Calculated values of band gaps for 11 crystals of space group P1 are collected in the table. The calculations used mBJ in VASP. All structures come from an earlier relaxation with r2SCAN, a different method. The mean atomic mass is not a result of the calculations but follows directly from the formula.

```
crystal        mean atomic mass (u)  band gap (eV)
YAlIn2N4                      50.19          2.022
ScTa2AlO8                     46.82          4.412
Zn2Ag4Si2S7O                  53.68          2.853
AlGaInSb3                     96.13          0.980
CaMgGe4O10                    32.18          4.689
Ge3Se4O2                      62.86          2.152
ZnCd4HgSe5S                   95.21          1.696
Li2ZnGeTe2Se2                 70.63          1.952
NaLiY2S4                      42.00          2.302
SiGeSe2S2                     53.80          2.550
GaAlAs2                       61.64          1.880
```

With 4.689 eV, CaMgGe4O10 has the largest band gap in the table, while AlGaInSb3 has the smallest, 0.980 eV. A tendency is clear: where the band gap is larger, the mean atomic mass is mostly lower.

Zn2Ag4Si2S7O runs against this: its band gap is larger than that of NaLiY2S4 (2.853 eV against 2.302 eV), yet its mean atomic mass, 53.68 u, is higher than the 42.00 u of NaLiY2S4. Likewise, SiGeSe2S2 has a larger band gap than YAlIn2N4 (2.550 eV vs. 2.022 eV), and still the mean atomic mass of SiGeSe2S2, 53.80 u, is higher than that of YAlIn2N4, 50.19 u. For the 4 crystals that contain oxygen, the mean band gap comes to 3.526 eV. The other crystals give a mean of 1.912 eV.

Calculations of this kind do not show whether all of these crystals can be made, and some of them exist only on paper.